For 8 crystals that contain indium, the table gives the volumes per atom as calculated with PET-MAD-S 1.6 in UPET 0.3.1. Unlike the other columns, the mean atomic mass is fixed by the formula alone.

```
crystal	structure	mean atomic mass (u)	volume per atom (Å³)
MgHfIn2O6	P-3m1	52.8	12.7
Lu3InN4	C2/c	87.0	13.0
InAgSe2	R-3m	95.2	22.5
Ga2InAs2P	I-4m2	72.5	23.7
AlGa3In2As6	P31m	76.3	24.7
InAu3Bi4	P-3m1	192.7	27.1
InAgSe2	I-42d	95.2	28.0
InTlTe2	I4/mcm	143.6	34.1
```

A larger volume per atom mostly goes with a higher mean atomic mass. The tendency does not hold for Ga2InAs2P and Lu3InN4: the volume per atom of Ga2InAs2P is larger (23.7 Å³ against 13.0 Å³), but its mean atomic mass, 72.5 u, is lower than that of Lu3InN4, 87.0 u. Also contrary to the tendency, AlGa3In2As6 has a larger volume per atom than InAgSe2 (R-3m), 24.7 Å³ compared with 22.5 Å³, while its mean atomic mass, at 76.3 u, is lower than the 95.2 u found for InAgSe2 (R-3m). The volume per atom ranges from 12.7 Å³ for MgHfIn2O6 to 34.1 Å³ for InTlTe2.